Below are the energy of the first bright exciton and exciton binding energy of 10 crystals of three elements. They were calculated, not measured. The method was G0W0+BSE, and the program was VASP. Before these calculations, all structures were relaxed with r2SCAN. The mean atomic mass is not a result of the calculations. It follows from the formula.

```
crystal,structure,first bright exciton (eV),binding energy of the lowest direct exciton (eV),mean atomic mass (u)
Ti3GeO8,P-4m2,4.8,1.4,28.7
TiGe3O8,P-4m2,5.6,1.7,32.8
LiYS2,I-42d,4.3,0.6,40.0
TiZnO3,R-3,4.9,0.5,32.2
CdSbO3,R3,2.5,0.5,56.4
Ta3NbO10,P1,4.1,0.5,56.8
RbReO4,I4_1/a,4.4,3.2,55.9
CaWO4,I4_1/a,5.0,1.4,48.0
SrBi2O6,P-31m,2.7,0.6,66.8
MgTiO3,R3c,5.1,1.1,24.0
```

The energy of the first bright exciton and the mean atomic mass tend to move in opposite directions. This holds for most entries. TiGe3O8 and Ti3GeO8 go against this tendency. TiGe3O8 has the higher energy of the first bright exciton, 5.6 eV against 4.8 eV. Yet its mean atomic mass is higher, 32.8 u against 28.7 u. No crystal in the table exceeds the energy of the first bright exciton of TiGe3O8, which is 5.6 eV. None falls below that of CdSbO3, which is 2.5 eV. Taken together, the 4 crystals that contain titanium average 5.1 eV in energy of the first bright exciton. The remaining crystals average 3.8 eV.